## Calculated static permittivity and minimum direct gap for crystals that contain fluorine

Listed below are static permittivity and minimum direct gap of 10 crystals that contain fluorine. All values were calculated with PBE using VASP 6.6.1.

```
crystal            static relative permittivity  minimum direct gap (eV)
Mg3PbF8 (Pm-3m)                            29.9                    4.982
RbF (CsCl type)                            13.8                    5.888
Ag2SiF6 (Fm-3m)                            13.7                    2.679
TlF (zinc blende)                           8.5                    3.179
BaSrF4 (R-3m)                               8.4                    6.576
KNbF6 (P4_2/mcm)                            7.9                    5.467
RbF (rock salt)                             7.2                    5.544
LiPF6 (R-3)                                 6.0                    7.528
MgF2 (rutile)                               5.4                    6.852
NaHF2 (R-3m)                                5.0                    6.992
```

Of all entries, LiPF6 has the largest minimum direct gap (7.528 eV) and Ag2SiF6 the smallest (2.679 eV). Where the minimum direct gap is larger, the static permittivity is mostly lower.

An exception is Mg3PbF8. Its minimum direct gap, 4.982 eV, is larger than that of Ag2SiF6, 2.679 eV, but its static permittivity, 29.9, is higher than the 13.7 of Ag2SiF6. Static permittivity values of 13.8 for RbF (CsCl type) and 8.5 for TlF give another exception: the static permittivity of RbF (CsCl type) is higher, although its minimum direct gap is larger (5.888 eV against 3.179 eV).